The band gap and electron affinity of the 9 films that contain aluminium in the following table are calculated values, obtained with r2SCAN as implemented in GPAW 26.7.0. The crystal structures used here had been relaxed beforehand with PBE.

```
crystal           crystal structure    film  band gap (eV)  electron affinity (eV)
Al2Ga2InAs5(010)                 Cm   8.2 Å           1.47                     3.9
AlP(11-20)                 wurtzite  15.5 Å           2.24                     3.7
AlAs(110)               zinc blende  10.1 Å           1.13                     4.5
Al3GaAs3P(010)                   Cm   4.0 Å           2.25                     3.7
GaAlP2(11-20)                  P3m1   5.8 Å           1.44                     4.5
Ga3AlN4(010)                     Cm   6.4 Å           2.43                     3.7
RbAlF4(100)                  P4/mbm  10.4 Å           6.90                     0.9
AlIn4As5(010)                    Cm   4.3 Å           1.94                     3.5
AlGa2N3(010)                   Imm2   4.8 Å           1.63                     4.0
```

The band gap is largest for RbAlF4(100), at 6.90 eV, and smallest for AlAs(110), at 1.13 eV. There is a general tendency for the electron affinity to be smaller in crystals whose band gap is larger. Al3GaAs3P(010) and AlIn4As5(010) go against this: Al3GaAs3P(010) has the larger band gap of the two (2.25 eV against 1.94 eV), yet its electron affinity is larger (3.7 eV against 3.5 eV).